**Table of density of states near the Fermi level and mean nearest-neighbour distance for crystals of space group Pm that contain germanium**

The following table gives the density of states near the Fermi level and mean nearest-neighbour distance of 9 crystals of space group Pm that contain germanium. The values are results of PBE calculations carried out in VASP 6.6.1.

```
crystal        DOS within 0.2 eV of the Fermi level (states/eV per atom)  mean nearest-neighbour distance (Å)
Ti3TaSi3Ge                                                         0.557                               2.5037
Pt5RuSiGe2                                                         0.539                               2.4422
Ni2Pt2SiGe3                                                        0.326                               2.4188
PdIr3Ge4                                                           0.323                               2.4953
NiPd2PtGe4                                                         0.320                               2.4690
CoNiPd2Si2Ge2                                                      0.314                               2.3851
Si3Ge2SnC2                                                         0.258                               2.0841
GeC                                                                0.232                               1.8286
Ge3Sn4C                                                            0.224                               2.3713
```

On the whole, the mean nearest-neighbour distance is larger where the density of states near the Fermi level is higher. Pt5RuSiGe2 and PdIr3Ge4 do not fit the pattern. With 0.539 states/eV per atom, Pt5RuSiGe2 has a higher density of states near the Fermi level than PdIr3Ge4 with 0.323 states/eV per atom, yet the mean nearest-neighbour distance of Pt5RuSiGe2 (2.4422 Å) is smaller than that of PdIr3Ge4 (2.4953 Å). Of the crystals in the table, Ti3TaSi3Ge has the largest mean nearest-neighbour distance, at 2.5037 Å, and GeC the smallest, at 1.8286 Å.